This table reports calculated mean nearest-neighbour distance, band gap and maximum atomic spin moment for 9 films that contain arsenic. The calculations were made with PBEsol in the unnamed code.

```json
[
  {"crystal": "Zn2CuAs2O8(001)", "crystal structure": "P-1", "film": "18.8 Å", "mean nearest-neighbour distance (Å)": 1.75, "band gap (eV)": 0.66, "max. spin moment of an atom (μB)": 0.61},
  {"crystal": "CoAs2O6(10-11)", "crystal structure": "P-31m", "film": "6.1 Å", "mean nearest-neighbour distance (Å)": 1.81, "band gap (eV)": 0.34, "max. spin moment of an atom (μB)": 2.46},
  {"crystal": "NiAsO4(110)", "crystal structure": "I4_1md", "film": "13.2 Å", "mean nearest-neighbour distance (Å)": 1.82, "band gap (eV)": 0.00, "max. spin moment of an atom (μB)": 0.79},
  {"crystal": "CeYAsN(11-20)", "crystal structure": "–", "film": "8 Å, Y at the surface", "mean nearest-neighbour distance (Å)": 2.38, "band gap (eV)": 0.00, "max. spin moment of an atom (μB)": 0.46},
  {"crystal": "ThCo2As2(100)", "crystal structure": "–", "film": "8 Å, Co at the surface", "mean nearest-neighbour distance (Å)": 2.41, "band gap (eV)": 0.00, "max. spin moment of an atom (μB)": 0.51},
  {"crystal": "LaCeAsN(11-20)", "crystal structure": "–", "film": "8 Å, La at the surface", "mean nearest-neighbour distance (Å)": 2.46, "band gap (eV)": 0.00, "max. spin moment of an atom (μB)": 0.50},
  {"crystal": "LaMnAs(100)", "crystal structure": "P4/nmm", "film": "6.0 Å", "mean nearest-neighbour distance (Å)": 2.54, "band gap (eV)": 0.00, "max. spin moment of an atom (μB)": 1.54},
  {"crystal": "VCr2As2I2(001)", "crystal structure": "C2/m", "film": "6.1 Å", "mean nearest-neighbour distance (Å)": 2.57, "band gap (eV)": 0.00, "max. spin moment of an atom (μB)": 2.96},
  {"crystal": "EuCd2As2(0001)", "crystal structure": "P-3m1", "film": "7.1 Å", "mean nearest-neighbour distance (Å)": 2.71, "band gap (eV)": 0.00, "max. spin moment of an atom (μB)": 6.79}
]
```

Of the crystals in the table, EuCd2As2(0001) has the largest mean nearest-neighbour distance (2.71 Å) and Zn2CuAs2O8(001) the smallest (1.75 Å). The table shows a general trend of smaller band gaps in crystals with larger mean nearest-neighbour distances. The mean nearest-neighbour distance does not separate CoAs2O6(10-11) and NiAsO4(110) (1.81 Å against 1.82 Å), but the band gap does, at 0.34 eV and 0.00 eV.